### Calculated c-axis phonon-limited resistivity at 300 K, c-axis Drude plasma energy, formation energy and transverse speed of sound: crystals that contain nitrogen

Here you find 6 crystals that contain nitrogen. For each of them, the c-axis phonon-limited resistivity at 300 K, c-axis Drude plasma energy, formation energy and transverse speed of sound were calculated with r2SCAN in the unnamed code, and the table shows the results.

| crystal | structure | c-axis phonon-limited resistivity at 300 K (μΩ cm) | c-axis Drude plasma energy (eV) | formation energy (eV/atom) | transverse speed of sound (km/s) |
|---|---|---|---|---|---|
| TaNbN | P4/nmm | 89.4 | 2.7 | -0.8156 | 3.1 |
| ZrNbN | P3m1 | 22.8 | 3.5 | -1.1620 | 3.8 |
| ZrTiN2 | P4/mmm | 22.5 | 7.8 | -1.8685 | 5.2 |
| TiTaN2 | P-6m2 | 19.7 | 5.8 | -1.5650 | 4.1 |
| Zr2CN | P4/mmm | 13.2 | 6.4 | -1.5576 | 5.2 |
| ZrHfN2 | P-6m2 | 10.2 | 7.0 | -1.8815 | 3.9 |

The c-axis Drude plasma energy and the transverse speed of sound tend to move together in this table, although not every pair of crystals follows the pattern. One exception is ZrHfN2, whose c-axis Drude plasma energy of 7.0 eV is higher than the 5.8 eV of TiTaN2, whilst its transverse speed of sound, 3.9 km/s, is lower than 4.1 km/s.